Calculated mean nearest-neighbour distance and density of states near the Fermi level for crystals that contain tellurium

Calculated values of the mean nearest-neighbour distance and density of states near the Fermi level for 13 crystals that contain tellurium are collected in the table. The calculations used PBE in VASP.

```
crystal,structure,mean nearest-neighbour distance (Å),DOS within 0.2 eV of the Fermi level (states/eV per atom)
LaTe,NiAs type,3.2736,0.75
NdTe,rock salt,3.2222,2.53
TbTe,rock salt,3.1395,3.13
BaZrTe3,P6_3/mmc,3.1091,0.39
HgSn2Te2Se,P-3m1,3.0787,0.37
Cd2SnTe3,I4/mmm,3.0732,0.28
CdSnTe3,R3m,3.0068,0.58
TiTe,rock salt,2.8526,1.81
InAuTe2,P3m1,2.7912,0.23
Zn4Te2SeS,P4/mmm,2.6775,0.32
LaTiTeO2,P4/mmm,2.3892,0.45
Li6TeC,P-6m2,2.2425,0.10
Cu6TeC,P-6m2,2.2031,0.19
```

In most cases, a crystal with a larger mean nearest-neighbour distance also has a higher density of states near the Fermi level. Compare BaZrTe3 with TiTe. The mean nearest-neighbour distance of BaZrTe3 is larger (3.1091 Å against 2.8526 Å), while its density of states near the Fermi level is lower (0.39 states/eV per atom against 1.81 states/eV per atom). Another case to look at is Cd2SnTe3 compared with LaTiTeO2. Although Cd2SnTe3 has the larger mean nearest-neighbour distance of the two, at 3.0732 Å against 2.3892 Å, its density of states near the Fermi level is lower: 0.28 states/eV per atom for Cd2SnTe3, 0.45 states/eV per atom for LaTiTeO2. The mean nearest-neighbour distance ranges from 2.2031 Å for Cu6TeC to 3.2736 Å for LaTe.